**Entropy at 298 K, product of resistivity and mean free path, volume per atom and band gap for a set of crystals that contain strontium**

Listed below are the entropy at 298 K, product of resistivity and mean free path, volume per atom and band gap of 8 crystals that contain strontium. All values were obtained from calculations with PBEsol in VASP.

\begin{tabular}{lrrrr}
\hline
crystal & entropy at 298 K (J/(K·mol of atoms)) & resistivity × mean free path (×10⁻¹⁶ Ω m²) & volume per atom (Å³) & band gap (eV) \\
\hline
SrZn5 (P6/mmm) & 40.01 & 12.23 & 17.804 & 0.0 \\
SrBi3 (Cu3Au type) & 56.51 & 12.58 & 31.043 & 0.0 \\
SrAl2 (cubic Laves) & 32.77 & 13.04 & 22.996 & 0.0 \\
SrHg (CsCl type) & 54.42 & 14.55 & 30.220 & 0.0 \\
SrAg2Ge2 (I4/mmm) & 41.59 & 14.56 & 20.846 & 0.0 \\
BaSr2Hg3 (P-3m1) & 56.47 & 17.11 & 31.552 & 0.0 \\
SrSi (Cmcm) & 33.94 & 34.11 & 26.805 & 0.0 \\
SrGa2H2 (P-3m1) & 23.82 & 102.83 & 15.044 & 0.0 \\
\hline
\end{tabular}

In this set, the entropy at 298 K is highest for SrBi3 and lowest for SrGa2H2, with values of 56.51 J/(K·mol of atoms) and 23.82 J/(K·mol of atoms). For most entries, a higher entropy at 298 K is accompanied by a larger volume per atom. SrZn5 and SrAl2 run against this tendency. Although SrZn5 has the higher entropy at 298 K (40.01 J/(K·mol of atoms), compared with 32.77 J/(K·mol of atoms) for SrAl2), its volume per atom of 17.804 Å³ is smaller than the 22.996 Å³ of SrAl2.